# Table of lattice parameter c and density of states near the Fermi level for crystals of space group Cmm2 that contain lead

The table below lists the lattice parameter c and density of states near the Fermi level of 7 crystals of space group Cmm2 that contain lead, calculated with r2SCAN in VASP.

```json
[
  {"crystal": "Zr3Ge2PbC2", "c (Å)": 6.0127, "DOS within 0.2 eV of the Fermi level (states/eV per atom)": 0.51},
  {"crystal": "Hf3Ge2PbC2", "c (Å)": 5.9364, "DOS within 0.2 eV of the Fermi level (states/eV per atom)": 0.54},
  {"crystal": "Si5Sn2Pb", "c (Å)": 5.9323, "DOS within 0.2 eV of the Fermi level (states/eV per atom)": 0.04},
  {"crystal": "Si5GePb2", "c (Å)": 5.9066, "DOS within 0.2 eV of the Fermi level (states/eV per atom)": 0.04},
  {"crystal": "Mo3Ge2PbC2", "c (Å)": 5.7576, "DOS within 0.2 eV of the Fermi level (states/eV per atom)": 0.63},
  {"crystal": "Ta3Ge2PbC2", "c (Å)": 5.7112, "DOS within 0.2 eV of the Fermi level (states/eV per atom)": 0.58},
  {"crystal": "Si3Ge2PbC2", "c (Å)": 5.3742, "DOS within 0.2 eV of the Fermi level (states/eV per atom)": 0.26}
]
```

Plotting the density of states near the Fermi level against the lattice parameter c for these entries gives no recognizable trend.